# Density and effective electron mass of crystals of four elements

In this section we look at 11 crystals of four elements, whose density and effective electron mass were calculated with PBE in VASP 6.6.1 and are given in the table below.

| crystal | density (g/cm³) | electron mass (mₑ) |
|---|---|---|
| La2AlGaO6 (C2/m) | 6.70 | 0.66 |
| ZrHf2SnO8 (Cmmm) | 7.52 | 0.60 |
| CsYZr2O6 (P4/mmm) | 5.75 | 0.53 |
| Sr3Zr2HfO9 (P-3m1) | 5.89 | 0.51 |
| NaLi6BiO6 (R-3m) | 4.06 | 0.47 |
| Mg2SiGeN4 (P2_1) | 3.73 | 0.30 |
| Li4PbSe2I2 (P4/mmm) | 4.22 | 0.27 |
| SiGe4SnN8 (Pm) | 5.04 | 0.25 |
| SiGeSn2O8 (P-1) | 6.07 | 0.22 |
| Mg3Zn2CdS6 (Pm) | 3.12 | 0.20 |
| Al2GaInS6 (R3) | 3.75 | 0.13 |

We can see a general tendency here: where the density is higher, the effective electron mass is mostly larger as well. Looking closely, SiGeSn2O8 and NaLi6BiO6 do not fit the pattern. The density is 6.07 g/cm³ for SiGeSn2O8 and 4.06 g/cm³ for NaLi6BiO6, while the effective electron mass is 0.22 mₑ for SiGeSn2O8 and 0.47 mₑ for NaLi6BiO6, so the effective electron mass of SiGeSn2O8 is smaller. A further exception appears when we compare SiGe4SnN8 with Mg2SiGeN4. Although SiGe4SnN8 has a higher density than Mg2SiGeN4, 5.04 g/cm³ as opposed to 3.73 g/cm³, its effective electron mass is smaller, at 0.25 mₑ compared with 0.30 mₑ. If we separate out the 6 crystals that contain oxygen, their mean effective electron mass comes to 0.50 mₑ, compared with 0.23 mₑ for the others.